The following table collects mean nearest-neighbour distance, minimum direct gap and density for 19 crystals that contain lithium. These are calculated values, obtained with optB88-vdW using CP2K. The mean atomic mass follows from the formula alone, so it is not among the calculated results.

```
crystal              mean nearest-neighbour distance (Å)  minimum direct gap (eV)  density (g/cm³)  mean atomic mass (u)
LiH (P6_3/mmc)                                      1.90                     3.58             0.68                   4.0
LiCl (I4/mmm)                                       2.48                     5.71             1.77                  21.2
Li3NbS4 (P-43m)                                     2.37                     2.98             1.87                  30.2
Li2O (antifluorite)                                 2.00                     5.40             2.01                  10.0
Li2O (Pnma)                                         1.97                     5.51             2.10                  10.0
LiAlO2 (I-42d)                                      1.83                     5.42             2.68                  16.5
NaLiBrCl (R3m)                                      2.72                     4.49             2.80                  36.3
NaLiMg2F6 (Amm2)                                    2.04                     6.83             2.97                  19.3
Li3Sb (P6_3/mmc)                                    2.71                     1.93             2.97                  35.6
SrLi2SnS4 (I-42m)                                   2.52                     2.36             3.21                  43.6
LiAgCl2 (R3m)                                       2.42                     2.25             3.24                  46.4
LiAlSe2 (I-42d)                                     2.45                     3.02             3.41                  48.0
LiCuCl2 (P4/mmm)                                    2.56                     1.55             3.46                  35.3
LiAlTe2 (I-42d)                                     2.68                     2.47             3.97                  72.3
LiNbO3 (R-3)                                        1.95                     3.84             4.32                  29.6
LiYSe2 (R-3m)                                       2.85                     2.74             4.54                  63.4
Li2PtH6 (Fm-3m)                                     1.81                     4.49             4.76                  23.9
KLiSn4I10 (I422)                                    3.17                     1.50             4.79                 111.9
Li2W2O7 (P-1)                                       1.84                     3.65             6.00                  44.9
```

Among the crystals in the table, KLiSn4I10 has the largest mean nearest-neighbour distance (3.17 Å), and Li2PtH6 has the smallest mean nearest-neighbour distance (1.81 Å). If we compare the mean nearest-neighbour distance with the mean atomic mass, we see a general tendency for a larger mean nearest-neighbour distance to come with a higher mean atomic mass. An exception is LiCl. Its mean nearest-neighbour distance (2.48 Å) is larger than that of Li2W2O7 (1.84 Å), while its mean atomic mass (21.2 u) is lower than that of Li2W2O7 (44.9 u).